Values of volume per atom and elastic constant C13 in crystals of space group I4/mmm that contain gold

The following table gives calculated volume per atom and elastic constant C13 for 17 crystals of space group I4/mmm that contain gold. The calculations used PBEsol as implemented in the unnamed code.

| crystal | volume per atom (Å³) | C13 (GPa) |
|---|---|---|
| CsAuO | 26.1 | 14.2 |
| InAu4Sn2Sb | 22.5 | 45.9 |
| InAuSn | 22.6 | 61.5 |
| AgAuSn | 19.7 | 84.8 |
| LuAu2 | 19.3 | 92.5 |
| CoAuSn | 16.7 | 100.7 |
| ScAu2 | 17.8 | 101.9 |
| NiAuSn | 17.0 | 109.6 |
| ZrAu2 | 18.3 | 129.0 |
| InCuAu2 | 16.6 | 137.1 |
| AlAu2 | 16.1 | 142.5 |
| LiAu8 | 16.5 | 142.5 |
| Nb8Au | 17.5 | 144.9 |
| Cu2AgAu | 14.1 | 148.6 |
| V8Au | 13.4 | 151.6 |
| AlCu5Au2 | 13.1 | 156.1 |
| Ta8Au | 17.5 | 170.6 |

Where the volume per atom is larger, the elastic constant C13 is usually lower. Ta8Au has a larger volume per atom than AlAu2 (17.5 Å³ against 16.1 Å³), yet its elastic constant C13 is higher, at 170.6 GPa against 142.5 GPa. Likewise, ZrAu2 and CoAuSn do not follow the pattern. With 18.3 Å³, ZrAu2 has the larger volume per atom of the two, compared with 16.7 Å³ for CoAuSn, yet the elastic constant C13 of ZrAu2 (129.0 GPa) is higher than that of CoAuSn (100.7 GPa). A close match in volume per atom between ScAu2 (17.8 Å³) and Ta8Au (17.5 Å³) does not extend to the elastic constant C13, which is 101.9 GPa and 170.6 GPa respectively. The elastic constant C13 is highest for Ta8Au, with 170.6 GPa, and lowest for CsAuO, with 14.2 GPa. The 5 crystals that contain tin have a mean elastic constant C13 of 80.5 GPa. For the others, the mean is 127.6 GPa.